For this exercise I calculated the change in volume per atom, distance to the site's neighbours and substitution energy of 16 phosphorus-doped crystals with PBEsol, running the unnamed code, and collected the results in the table below.

| crystal | crystal structure | defect | change in volume (%) | mean distance to neighbours (Å) | substitution energy (eV) |
|---|---|---|---|---|---|
| SrBi2O6 | P-31m | P-doped, cell of 27 atoms | 5.896 | 2.164 | 1.605 |
| LaVO4 | P2_1/c | P-doped, cell of 24 atoms | 5.466 | 1.773 | 6.194 |
| KCSN | Pbcm | P-doped, cell of 32 atoms | 4.188 | 1.597 | 1.832 |
| Sr3V2O8 | R-3m | P-doped, cell of 52 atoms | 3.783 | 2.212 | 6.338 |
| HfTa2C3 | I4/mmm | P-doped, cell of 30 atoms | 2.881 | 2.398 | 1.786 |
| VMoN2 | P-3m1 | P-doped, cell of 36 atoms | 2.871 | 2.252 | 2.877 |
| Hf6O | P-31c | P-doped, cell of 42 atoms | 2.118 | 2.448 | 4.028 |
| Nb4WCN4 | P3m1 | P-doped, cell of 40 atoms | 2.074 | 2.333 | 0.733 |
| Ti3SiC2 | P6_3/mmc | P-doped, cell of 48 atoms | 1.857 | 2.268 | 1.205 |
| Zn2Ni2SbAs | P4mm | P-doped, cell of 24 atoms | 1.222 | 2.329 | -0.074 |
| WMo2Si6 | C222 | P-doped, cell of 36 atoms | 0.031 | 2.606 | 1.046 |
| Cu3AsS4 | Pmn2_1 | P-doped, cell of 32 atoms | -0.014 | 2.228 | 0.788 |
| ZnHg3Se2S2 | Pmm2 | P-doped, cell of 32 atoms | -0.260 | 2.435 | 1.220 |
| Ga2SbAs | R3m | P-doped, cell of 28 atoms | -0.813 | 2.424 | -0.002 |
| Cu3SbSe4 | Pmn2_1 | P-doped, cell of 32 atoms | -1.155 | 2.283 | 0.493 |
| AlAgTe2 | I-42d | P-doped, cell of 32 atoms | -2.321 | 2.368 | 0.881 |

I see a tendency for change in volume per atom and substitution energy to go up together, with some exceptions. Among the exceptions I count P-doped Nb4WCN4 and P-doped ZnHg3Se2S2. Here the crystal with the larger change in volume per atom, P-doped Nb4WCN4 (2.074 % against -0.260 %), has the lower substitution energy (0.733 eV against 1.220 eV). Another pair that breaks the pattern is P-doped Zn2Ni2SbAs and P-doped AlAgTe2. Of the two, P-doped Zn2Ni2SbAs has the larger change in volume per atom (1.222 % against -2.321 %), but its substitution energy of -0.074 eV is lower than the 0.881 eV found for P-doped AlAgTe2. A mean substitution energy of 5.136 eV holds for the 3 crystals that contain vanadium, and one of 1.195 eV for all others.